# Computed bulk modulus and Debye temperature for a set of crystals of space group Pm

The following table holds the bulk modulus and Debye temperature of 12 crystals of space group Pm. The values come from calculations in UPET with PET-OMAD-S. The column of mean atomic mass is derived from the formula alone.

| crystal | mean atomic mass (u) | bulk modulus (GPa) | elastic Debye temperature (K) |
|---|---|---|---|
| Ba4I7Cl | 122.76 | 20.73 | 118 |
| Cd10Te8SeS | 112.80 | 42.09 | 165 |
| Mg3CdTe4 | 86.97 | 36.58 | 171 |
| GaInSeS | 73.89 | 30.19 | 225 |
| ZrTiPd2Si4 | 58.03 | 139.77 | 329 |
| TaNbP2 | 83.95 | 163.86 | 338 |
| ZrNbPd2Si4 | 63.66 | 152.08 | 340 |
| ScAlGaBP4 | 34.55 | 77.18 | 408 |
| Zr2HfTiSi3Ge | 70.71 | 135.78 | 451 |
| Ti3TaSi3Ge | 60.18 | 151.81 | 503 |
| Ta2NbCN2 | 82.47 | 282.83 | 537 |
| Zr5Hf3C2N6 | 68.73 | 236.70 | 564 |

The Debye temperature and the bulk modulus tend to rise together: where the Debye temperature is higher, the bulk modulus is mostly higher as well. The tendency does not hold for Zr2HfTiSi3Ge compared with TaNbP2. Although the Debye temperature of Zr2HfTiSi3Ge is higher, at 451 K against 338 K, its bulk modulus of 135.78 GPa is lower than the 163.86 GPa of TaNbP2. The Debye temperature is highest for Zr5Hf3C2N6, at 564 K, and lowest for Ba4I7Cl, at 118 K.